## Calculated longitudinal speed of sound and maximum zone-centre phonon frequency without LO shift for crystals of space group Immm

Listed are 15 crystals of space group Immm with their longitudinal speed of sound and maximum zone-centre phonon frequency without LO shift, all calculated with PET-MAD-S 1.6 as implemented in UPET 0.3.1.

| crystal | longitudinal speed of sound (km/s) | max. phonon at Γ, no LO shift (cm⁻¹) |
|---|---|---|
| Ta2VC3 | 6.231 | 644 |
| Ti3V2N5 | 8.886 | 582 |
| Y2In3N5 | 6.270 | 578 |
| YSc2N3 | 8.585 | 542 |
| W3MoSi8 | 6.918 | 446 |
| AlRu3 | 6.359 | 389 |
| Cd2HgF6 | 4.496 | 386 |
| AlMo3 | 6.312 | 360 |
| Ba3Al2Pb2 | 3.152 | 353 |
| Ba3Al2In2 | 3.245 | 302 |
| Al2Sn | 4.038 | 284 |
| TiRu3 | 5.936 | 278 |
| GaIn2Se3 | 3.488 | 143 |
| GaIn2Te2Se | 3.326 | 134 |
| Cs3BrCl2 | 2.504 | 114 |

The longitudinal speed of sound tends to follow the maximum zone-centre phonon frequency without LO shift: a higher maximum zone-centre phonon frequency without LO shift usually comes with a higher longitudinal speed of sound. The tendency does not hold for Ta2VC3 and W3MoSi8. With a higher maximum zone-centre phonon frequency without LO shift (644 cm⁻¹ against 446 cm⁻¹), Ta2VC3 still has a lower longitudinal speed of sound (6.231 km/s against 6.918 km/s). With maximum zone-centre phonon frequencies without LO shift of 360 cm⁻¹ and 353 cm⁻¹, AlMo3 and Ba3Al2Pb2 are almost alike in maximum zone-centre phonon frequency without LO shift, yet their longitudinal speeds of sound differ clearly: 6.312 km/s against 3.152 km/s.